The following table gives calculated density of states near the Fermi level and net spin moment per atom for 11 films with (111) faces that contain iron. The calculations used PBE and were carried out in VASP 6.6.1.

```
crystal         crystal structure                     film  DOS within 0.2 eV of the Fermi level (states/eV per atom)  net moment per atom (μB)
FeNi2(111)                      –  12 Å, Fe at the surface                                                        1.5                       1.3
Fe2Ni3(111)                     –  10 Å, Fe at the surface                                                        1.4                       1.4
Mn3Fe3Pt2(111)                  –   9 Å, Mn at the surface                                                        1.1                       2.5
Fe3Ge(111)             Cu3Au type                    4.2 Å                                                        1.1                       1.7
Fe(111)                       bcc                    4.9 Å                                                        1.1                       2.7
Mn3Ga2Fe3(111)                  –   8 Å, Mn at the surface                                                        1.0                       2.2
FeCu(111)                       –   8 Å, Fe at the surface                                                        1.0                       1.3
Fe4Ni(111)                      –   8 Å, Ni at the surface                                                        1.0                       2.2
Fe4Ag(111)                      –   8 Å, Ag at the surface                                                        0.8                       2.0
Ga2Fe3Ni3(111)                  –   8 Å, Ni at the surface                                                        0.8                       1.1
Fe3Si(111)             Cu3Au type                    8.3 Å                                                        0.7                       1.7
```

The largest net spin moment per atom in the table belongs to Fe(111), and the smallest net spin moment per atom belongs to Ga2Fe3Ni3(111). There is no clear connection here between density of states near the Fermi level and net spin moment per atom. The mean net spin moment per atom is 1.5 μB among the 4 crystals that contain nickel and 2.0 μB among those that do not.